Listed below are 8 elemental crystals with their Fermi velocity and density of states near the Fermi level, as calculated with r2SCAN in Quantum ESPRESSO. Before these calculations, all structures had been relaxed using PBEsol.

```
crystal	structure	mean Fermi velocity (×10⁵ m/s)	DOS within 0.2 eV of the Fermi level (states/eV per atom)
Al	hcp	15.294	0.39
Si	I4_1/amd	13.429	0.33
K	bcc	9.107	0.68
Tc	hcp	5.331	0.91
Ta	P6/mmm	4.575	1.02
Zr	bcc	4.378	1.61
Ru	bcc	3.999	1.79
Sc	hcp	2.527	1.81
```

Of the crystals listed, Al had the highest Fermi velocity, 15.294 ×10⁵ m/s, and Sc had the lowest Fermi velocity, 2.527 ×10⁵ m/s. The crystals with the higher density of states near the Fermi level generally had the lower Fermi velocity. The tendency did not hold for Al and Si. With a higher density of states near the Fermi level (0.39 states/eV per atom against 0.33 states/eV per atom), Al nevertheless had the higher Fermi velocity of the two (15.294 ×10⁵ m/s against 13.429 ×10⁵ m/s).